Calculated shear modulus and volume per atom for a set of crystals of space group R-3m

The shear modulus and volume per atom shown below for 9 crystals of space group R-3m were calculated with SevenNet-l3i5, with every run done in SevenNet.

| crystal | shear modulus (GPa) | volume per atom (Å³) |
|---|---|---|
| Cs4NbAlBr12 | 3.0 | 40.239 |
| GeSb2S4 | 10.8 | 23.668 |
| Pd3Bi2Se2 | 19.6 | 21.748 |
| AgBiO2 | 17.3 | 18.953 |
| ScAlSiO | 28.6 | 16.049 |
| Au2C3I | 34.6 | 15.530 |
| AgHF2 | 4.7 | 14.906 |
| La3LuZr4O14 | 79.6 | 14.290 |
| Cu3Ru2 | 48.8 | 13.021 |

Cu3Ru2 and Cs4NbAlBr12 mark the lower and upper limits of the volume per atom, with 13.021 Å³ and 40.239 Å³ respectively. Sorting the table by shear modulus shows the volume per atom mostly decreasing as the shear modulus increases. The trend has exceptions. Pd3Bi2Se2 has a higher shear modulus than AgHF2 (19.6 GPa against 4.7 GPa), yet its volume per atom, 21.748 Å³, is larger than that of AgHF2, 14.906 Å³.